Results for maximum shift of a host atom and defect formation energy of hydrogen interstitials

This table contains 17 hydrogen interstitials. Their maximum shift of a host atom and defect formation energy were computed in MACE with MACE-MPA-0.

```
crystal    crystal structure                            defect  max. shift of a host atom (Å)  defect formation energy (eV)
SrRuO3                  Cmcm  H interstitial, cell of 31 atoms                          0.229                          −0.3
Ta8Pt                 I4/mmm  H interstitial, cell of 28 atoms                          0.144                          −0.3
Hf3Si3N8                  R3  H interstitial, cell of 29 atoms                          0.233                          −0.2
VAlC2                    R3m  H interstitial, cell of 29 atoms                          0.195                          −0.1
Li2TaNbO6                 R3  H interstitial, cell of 41 atoms                          0.339                           0.2
TiSi4C5                 P3m1  H interstitial, cell of 41 atoms                          0.210                           0.4
Pt                       fcc  H interstitial, cell of 28 atoms                          0.036                           0.5
Nb2AsC              P6_3/mmc  H interstitial, cell of 33 atoms                          0.187                           0.6
HfC                rock salt  H interstitial, cell of 33 atoms                          0.081                           0.8
LiInTe2                I-42d  H interstitial, cell of 33 atoms                          0.384                           0.8
CaZnNiP2               I-4m2  H interstitial, cell of 26 atoms                          0.386                           0.9
Zn2SeS                   R3m  H interstitial, cell of 29 atoms                          0.793                           1.2
TiMn2B6                 R-3m  H interstitial, cell of 37 atoms                          0.176                           1.2
Al3GaO6                   R3  H interstitial, cell of 41 atoms                          0.142                           1.3
MnB2                  P6/mmm  H interstitial, cell of 25 atoms                          0.129                           1.4
Mg2SiO4               spinel  H interstitial, cell of 29 atoms                          0.255                           1.5
ScF3               ReO3 type  H interstitial, cell of 33 atoms                          0.059                           2.4
```

Across these crystals, the defect formation energy gives no clear indication of the maximum shift of a host atom. The smallest maximum shift of a host atom was calculated for the H interstitial in Pt and the largest for the H interstitial in Zn2SeS, with values of 0.036 Å and 0.793 Å respectively.